The table lists change in volume per atom, density of states near the Fermi level and distance to the site's neighbours for 15 point defects in crystals that contain boron, calculated at the PBEsol level with VASP.

| crystal | crystal structure | defect | change in volume (%) | DOS within 0.4 eV of the Fermi level (states/eV per atom) | mean distance to neighbours (Å) |
|---|---|---|---|---|---|
| B4PN3 | Pmm2 | C-doped, cell of 32 atoms | -4.47 | 0.035 | 1.63 |
| MnB2 | P6/mmm | O-doped, cell of 24 atoms | 1.60 | 0.373 | 1.69 |
| Fe3NiB4 | Pm | 6.25% C | -0.38 | 0.656 | 1.72 |
| MgBC | P-6m2 | 12.5% Cl | 44.83 | 0.271 | 1.84 |
| LaAl2Ru2B | P4/mmm | 25% C | -0.74 | 0.396 | 2.03 |
| FeCoB | Ima2 | 25% C | -0.80 | 0.856 | 2.10 |
| Rh6Sn5B2 | P-62m | C-doped, cell of 26 atoms | -0.07 | 0.323 | 2.11 |
| B5As2N3 | R3m | 16.7% Sn | 1.17 | 0.138 | 2.12 |
| RuB2 | Pmmn | Mn-doped, cell of 24 atoms | -1.75 | 0.229 | 2.12 |
| YNi2B2C | I4/mmm | 10% Cu | 0.64 | 0.416 | 2.13 |
| Cr2AlB2 | Cmmm | Cd-doped, cell of 25 atoms | 2.69 | 0.598 | 2.36 |
| InB2As2P | P3m1 | Si-doped, cell of 24 atoms | 4.43 | 0.198 | 2.38 |
| TiCrB4 | P6/mmm | Hf-doped, cell of 24 atoms | 2.59 | 0.490 | 2.39 |
| TiWBSe | P-6m2 | S-doped, cell of 32 atoms | -0.86 | 0.398 | 2.50 |
| LaB6 | Pm-3m | Sr-doped, cell of 28 atoms | 0.62 | 0.116 | 3.05 |

The distance to the site's neighbours ranges from 1.63 Å for C-doped B4PN3 to 3.05 Å for Sr-doped LaB6. No clear link between distance to the site's neighbours and change in volume per atom appears among these crystals.